**Screening of crystals that contain carbon by elastic constant C11 and Young's modulus**

Using the unnamed code with r2SCAN, we computed the elastic constant C11 and Young's modulus for a set of 10 crystals that contain carbon, listed in the table that follows.

```
crystal      structure  C11 (GPa)  Young's modulus (GPa)
TaNbC2           P-6m2      501.9                 309.84
Si7GeC8           P3m1      512.1                 455.60
HfTi2CN2        I4/mmm      499.5                 475.48
TaCrC2          P4/mmm      570.5                 491.25
Si2Ge3C          I-4m2      203.5                 178.84
Be2C      antifluorite      606.0                 523.58
SiC4              R-3m      661.4                 647.89
TaSiC2             R3m      417.7                 270.70
ZrHfSiC         P4/mmm      287.9                 244.47
Ti3SiC2       P6_3/mmc      383.9                 357.57
```

Crystals with a higher Young's modulus mostly have a higher elastic constant C11 as well, though the trend is not strict. Not every crystal fits, though. HfTi2CN2 has a Young's modulus of 475.48 GPa against 309.84 GPa for TaNbC2, but its elastic constant C11, at 499.5 GPa, is lower than the 501.9 GPa of TaNbC2.